The surface energy and minimum direct gap shown here for 13 films that contain oxygen were not measured but calculated, with r2SCAN as implemented in VASP 6.6.1.

```
crystal        crystal structure    film  surface energy (J/m²)  minimum direct gap (eV)
MgO(10-10)              wurtzite   5.7 Å                  1.469                      3.7
MgZnO2(010)                   Cm   8.2 Å                  1.377                      2.6
WO3(11-20)                P6/mmm   8.7 Å                  1.347                      1.2
ZrHfO4(010)                 Pmmn   3.5 Å                  1.081                      4.2
ThGeO4(001)               I4_1/a   5.7 Å                  1.077                      4.4
Ta2O5(010)                  Cmmm   6.5 Å                  0.821                      3.4
LaCO(010)                   C2/m   4.0 Å                  0.818                      4.1
Nb2O5(010)                  Pmmn   6.4 Å                  0.815                      3.2
NaNO2(010)                  Imm2  13.5 Å                  0.447                      2.3
BaO2(001)                 I4/mmm  16.9 Å                  0.341                      2.8
Na3PN2O6(010)               Imm2  10.5 Å                  0.253                      2.8
K2HBrO(100)               P2_1/m  12.6 Å                  0.221                      4.0
CsO(010)                    Immm   9.5 Å                  0.212                      1.6
```

Ordering the crystals by surface energy did not bring their minimum direct gap into any evident pattern. Of the crystals in the table, ThGeO4(001) had the largest minimum direct gap, at 4.4 eV, and WO3(11-20) the smallest, at 1.2 eV.